# Band gaps of crystals of space group P-4m2 that contain sulfur: calculated values

We calculated the band gaps of 6 crystals of space group P-4m2 that contain sulfur with PBEsol, running FLEUR, and the values are set out in the table below. The calculations started from structures that had already been relaxed with PBE. Unlike the other columns, the mean atomic mass was not calculated but taken from the chemical formula.

```
crystal,mean atomic mass (u),band gap (eV)
MgCu2S2,43.1,0.0
Hg2SeS,128.1,0.0
Cd2SeS,84.0,0.6
Zn2SeS,60.4,1.4
NaLi2AgS2,34.8,1.5
Be2SeS,32.3,2.4
```

The mean atomic mass and the band gap largely ran against each other: a higher mean atomic mass usually came with a smaller band gap. An exception was found in Cd2SeS and MgCu2S2. Although the mean atomic mass was higher for Cd2SeS (84.0 u) than for MgCu2S2 (43.1 u), the band gap of Cd2SeS was larger: 0.6 eV against 0.0 eV. The band gap decreased step by step along the series Zn2SeS 1.4 eV, Cd2SeS 0.6 eV, Hg2SeS 0.0 eV, in which one element moved down its group and nothing else changed. As a rule, PBEsol underestimates band gaps compared with measurement.